## Results for crystals of space group P312: lattice parameter a and formation energy

Below you will find lattice parameter a and formation energy of 7 crystals of space group P312. The numbers come from MACE-MPA-0 calculations run in MACE. Keep in mind that the mean atomic mass is taken from the formula rather than calculated.

```
crystal   mean atomic mass (u)  a (Å)  formation energy (eV/atom)
Ta6CN2                  125.08  5.374                     -0.7866
SrPtTeO6                 56.25  5.269                     -1.6137
PbSbAsO6                 55.54  5.176                     -1.5166
TaAl10W                  52.88  4.913                     -0.1761
LaTiTaO6                 51.52  5.246                     -3.3759
NbAl10W                  45.55  4.919                     -0.2100
SrGeTeO6                 42.65  5.138                     -1.9947
```

In most cases a higher mean atomic mass goes along with a larger lattice parameter a. TaAl10W goes against this: its mean atomic mass is higher than that of SrGeTeO6 (52.88 u against 42.65 u), yet its lattice parameter a is smaller (4.913 Å against 5.138 Å).